Below you'll find 15 films that contain selenium with their band gap and surface energy. These are calculated values. The method was PBEsol, run in Quantum ESPRESSO.

| crystal | crystal structure | film | band gap (eV) | surface energy (J/m²) |
|---|---|---|---|---|
| Hg2SeS(010) | Cm | 6.4 Å | 1.2 | 0.191 |
| HgCdSe2(11-20) | P3m1 | 4.3 Å | 1.7 | 0.205 |
| CdPbTeSe(11-20) | R3m | 4.3 Å | 1.5 | 0.211 |
| Hg5Se2S3(11-20) | R3m | 6.4 Å | 1.0 | 0.222 |
| Sb4Te3Se3(010) | C2/m | 4.1 Å | 1.3 | 0.237 |
| MgHgTeSe(11-20) | R3m | 8.9 Å | 1.2 | 0.258 |
| ZnCd3Se3S(010) | Cm | 4.2 Å | 2.3 | 0.265 |
| SnPb4Se5(100) | I4/mmm | 4.3 Å | 1.3 | 0.271 |
| Pb6SeS5(010) | C2/m | 12.6 Å | 0.9 | 0.406 |
| Pb6Te5Se(10-10) | P-3m1 | 3.9 Å | 0.4 | 0.469 |
| TeSe(100) | C2 | 22.3 Å | 0.3 | 0.533 |
| YSe(001) | rock salt | 17.1 Å | 0.0 | 0.533 |
| ZnCuSe2(11-20) | R3m | 5.8 Å | 0.0 | 0.543 |
| AlInAg2Se4(100) | I-4 | 15.0 Å | 0.4 | 0.596 |
| PdSeS(001) | P2_1/c | 8.4 Å | 0.0 | 0.616 |

Crystals with a higher surface energy mostly have a smaller band gap. It is a tendency, not a strict rule. ZnCd3Se3S(010) is one case that doesn't fit. Its surface energy of 0.265 J/m² is higher than the 0.191 J/m² of Hg2SeS(010). Its band gap of 2.3 eV is larger than the 1.2 eV of Hg2SeS(010). A further case is SnPb4Se5(100) next to Hg5Se2S3(11-20). The surface energy is 0.271 J/m² for SnPb4Se5(100) and 0.222 J/m² for Hg5Se2S3(11-20), which makes it higher for SnPb4Se5(100). The band gap of SnPb4Se5(100), at 1.3 eV, is still larger than that of Hg5Se2S3(11-20), at 1.0 eV. Split the table by whether the crystals contain mercury. The 4 that do average 0.219 J/m² in surface energy, the others 0.425 J/m². The surface energy ranges from 0.191 J/m² for Hg2SeS(010) to 0.616 J/m² for PdSeS(001).